For each of 9 crystals of three elements, the table gives the density and minimum direct gap as calculated with PBEsol in VASP.

| crystal | density (g/cm³) | minimum direct gap (eV) |
|---|---|---|
| CsInCl4 (P4_2/nmc) | 2.86 | 3.77 |
| K3InCl6 (Fm-3m) | 2.35 | 3.68 |
| InHF2 (P4/mmm) | 3.91 | 2.08 |
| Be2TeSe (P-4m2) | 4.79 | 1.70 |
| Hf3Ge3N8 (C2) | 8.36 | 1.68 |
| LiGaO2 (P4/mmm) | 5.40 | 1.12 |
| Ba2ZrS4 (I4/mmm) | 4.31 | 0.61 |
| ScIn5N6 (P3m1) | 6.37 | 0.29 |
| MgHgSe2 (P6_3mc) | 5.76 | 0.22 |

Crystals with a higher density tend to have a smaller minimum direct gap. Counter to this, Hf3Ge3N8 combines a higher density than Ba2ZrS4 (8.36 g/cm³ against 4.31 g/cm³) with a larger minimum direct gap (1.68 eV against 0.61 eV). The minimum direct gap is largest for CsInCl4 and smallest for MgHgSe2, at 3.77 eV and 0.22 eV respectively. For the 4 members that contain indium, the mean minimum direct gap is 2.46 eV. For all other members it is 1.07 eV.